**Computed bulk modulus, elastic constant C44 and formation energy for crystals that contain mercury**

We calculated the bulk modulus, elastic constant C44 and formation energy of 8 crystals that contain mercury with PBEsol, using Quantum ESPRESSO, and collected the results in the table below.

```
crystal           bulk modulus (GPa)  C44 (GPa)  formation energy (eV/atom)
K2HgO2 (I4/mmm)                32.96       10.8                     −1.1263
MgZnHgTe3 (P3m1)               42.36       12.2                     −0.4193
AlHgAsSe (R3m)                 60.74       23.0                     −0.3393
AlInHgSe4 (I-4)                32.93       25.5                     −0.5500
AlCuHg2Se4 (I-4)               61.14       28.4                     −0.3955
Be2HgS3 (P3m1)                 78.12       36.0                     −0.6742
Cd2HgF6 (P-3m1)               105.91       36.6                     −1.9094
Ti3Hg (Pm-3n)                 132.71       67.3                     −0.2081
```

The highest bulk modulus belongs to Ti3Hg (132.71 GPa), the lowest bulk modulus to AlInHgSe4 (32.93 GPa). As a rule, a higher bulk modulus comes with a higher elastic constant C44 here, with some exceptions. Compare MgZnHgTe3 and AlInHgSe4. The bulk modulus is 42.36 GPa for MgZnHgTe3 and 32.93 GPa for AlInHgSe4, so MgZnHgTe3 has the higher bulk modulus. Still, its elastic constant C44 of 12.2 GPa is lower than the 25.5 GPa of AlInHgSe4. Whether every one of these crystals can actually be made is beyond what these calculations show. Some exist only on paper.